Lattice parameter c, formation energy and mean nearest-neighbour distance of crystals of space group R-3m that contain carbon

This table brings together 6 crystals of space group R-3m that contain carbon and their lattice parameter c, formation energy and mean nearest-neighbour distance. The numbers come from OFR2 calculations run in VASP 6.6.1. Unlike the other columns, the mean atomic mass needs no calculation: it comes straight from the formula.

```
crystal	c (Å)	formation energy (eV/atom)	mean atomic mass (u)	mean nearest-neighbour distance (Å)
Hf2AlC	21.40	-0.7553	99	2.4353
CdCN2	14.54	-0.0116	38	1.5229
Ti2AlC	20.57	-0.7621	34	2.2958
SrCN2	15.07	-0.9363	32	1.5858
ZnCN2	14.01	-0.0859	26	1.4713
MgCN2	14.13	-0.7123	16	1.4740
```

Looking down the lattice parameter c column, the largest value belongs to Hf2AlC (21.40 Å) and the smallest to ZnCN2 (14.01 Å). Sorted by lattice parameter c, the crystals fall in exactly the same order as sorted by mean nearest-neighbour distance, without a single exception.